**Computed elastic constant C12, maximum zone-centre phonon frequency without LO shift and elastic constant C11 across crystals that contain tin**

For 10 crystals that contain tin, the table gives the elastic constant C12, maximum zone-centre phonon frequency without LO shift and elastic constant C11. These are calculated values, obtained with MACE-MPA-0 in MACE.

| crystal | structure | C12 (GPa) | max. phonon at Γ, no LO shift (cm⁻¹) | C11 (GPa) |
|---|---|---|---|---|
| Ge2SnTeSe2 | P3m1 | 22.0 | 185.41 | 68.6 |
| SnPb4Te2Se3 | R3m | 24.3 | 152.36 | 68.8 |
| GaAu2Sn2Sb | P-4m2 | 67.2 | 136.96 | 78.8 |
| SrZrAg2Sn2 | R3m | 49.8 | 160.16 | 93.9 |
| CuPdSn2 | P3m1 | 79.8 | 197.59 | 101.7 |
| SrAl2SnO6 | P-3m1 | 115.0 | 886.20 | 164.8 |
| CoNi2Sn | F-43m | 176.2 | 207.38 | 166.8 |
| Mn2CdFe4Sn | R-3m | 84.4 | 224.08 | 208.8 |
| ZrHfSn2O6 | R3m | 108.0 | 734.82 | 213.3 |
| Mg3ZnSn2O8 | R-3m | 103.2 | 662.33 | 247.5 |

At 886.20 cm⁻¹, SrAl2SnO6 tops the table in maximum zone-centre phonon frequency without LO shift, while GaAu2Sn2Sb sits at the bottom with 136.96 cm⁻¹. As a rough rule in this set, the higher the maximum zone-centre phonon frequency without LO shift, the higher the elastic constant C11, with some pairs breaking the pattern. Compare Ge2SnTeSe2 with GaAu2Sn2Sb. The maximum zone-centre phonon frequency without LO shift is 185.41 cm⁻¹ for Ge2SnTeSe2 and 136.96 cm⁻¹ for GaAu2Sn2Sb, so Ge2SnTeSe2 has the higher maximum zone-centre phonon frequency without LO shift. Even so, its elastic constant C11 is lower: 68.6 GPa against 78.8 GPa. Averaged over the 3 crystals that contain oxygen, the maximum zone-centre phonon frequency without LO shift is 761.12 cm⁻¹, compared with 180.56 cm⁻¹ for the rest. Keep in mind that such calculations say nothing about whether each of these crystals can actually be made. Some are known only from calculations.